Here are 15 crystals that contain potassium. The formation energy and band gap in each row come from PBE calculations run in the unnamed plane-wave code.

```
crystal        structure  formation energy (eV/atom)  band gap (eV)
KNaGe7              P3m1                      0.0381            0.0
KCa2OsO6           Fm-3m                     -1.5938            0.0
KYAl2Au2              Cm                     -0.3472            0.0
KNaSi7              P3m1                      0.2278            0.0
KNaSn7              P3m1                     -0.1065            0.0
K2CuF4              C2/m                     -2.2134            0.3
K2TaSbO6          P4/mmm                     -2.0564            0.4
K2PbAs2             Ibam                     -0.2695            0.5
KAgPdBr4            Pmmm                     -0.7695            0.8
K2Cd2I3Cl3         P-4m2                     -1.2022            1.1
CsKBa4As2Br4        Imm2                     -1.6419            1.1
KScSn2O6          P4/mmm                     -1.7867            1.3
K2SnBr6           P2_1/c                     -1.2866            1.8
KLuTi2O6            Amm2                     -2.9332            2.5
K2La2ZrSn3O12       I4mm                     -2.3667            2.5
```

Crystals with a larger band gap mostly have a lower formation energy. K2PbAs2 and KCa2OsO6 go against this. K2PbAs2 has the larger band gap, 0.5 eV to 0.0 eV, while its formation energy of -0.2695 eV/atom is higher than the -1.5938 eV/atom of KCa2OsO6. The same thing happens with K2SnBr6 and K2CuF4. The band gap of K2SnBr6 is larger (1.8 eV against 0.3 eV), but its formation energy, -1.2866 eV/atom, is higher than that of K2CuF4, which is -2.2134 eV/atom. Averaged over the 3 crystals that contain sodium, the band gap is 0.0 eV. Over the remaining ones it is 1.0 eV.